## Computed effective hole mass, effective electron mass and band gap for a set of crystals that contain germanium

This entry collects effective hole mass, effective electron mass and band gap for 14 crystals that contain germanium. The values come from PBE calculations carried out in VASP. All structures used here had previously been relaxed with PBEsol. The mean atomic mass is not a calculated result but follows directly from the formula. The band gaps here come from PBE, which usually underestimates them compared with measurement.

```
crystal     structure  mean atomic mass (u)  hole mass (mₑ)  electron mass (mₑ)  band gap (eV)
ZrHfGe2O8       I-4m2                 45.25           2.401                0.51            4.3
GeSnO4         P2_1/m                 42.56           2.165                0.23            1.4
Si4GeSn          Imm2                 50.61           0.156                0.29            0.3
HfSiGe2O8          Pm                 39.99           1.556                0.40            1.9
ScInSiGeO7         P1                 33.86           2.056                0.44            3.4
ZnCu2GeS4       I-42m                 49.17           0.283                0.12            0.5
CsGeCl3        P2_1/m                 62.38           2.443                1.36            3.8
BaGeO3       P6_3/mmc                 51.59           2.286                0.36            3.7
CsRbGe2I6      P4/mmm                112.50           0.035                0.07            0.4
GeSeS              Pc                 61.22           0.533                0.65            1.8
Ge2SnN4          Imma                 45.71           0.716                0.16            0.8
HfGeO4        P-42_1m                 52.52           1.946                0.42            2.5
Si2GeSnO8          Pm                 31.29           1.415                0.33            2.4
GeSeS              C2                 61.22           0.545                0.61            1.7
```

Crystals with a larger effective electron mass generally have a larger band gap as well, though not without exception. Compare GeSeS (Pc) and BaGeO3: the effective electron mass is larger for GeSeS (Pc) (0.65 mₑ as opposed to 0.36 mₑ), yet the band gap of GeSeS (Pc) is smaller, at 1.8 eV against 3.7 eV. Of the crystals listed, CsGeCl3 has the largest effective electron mass (1.36 mₑ) and CsRbGe2I6 the smallest (0.07 mₑ).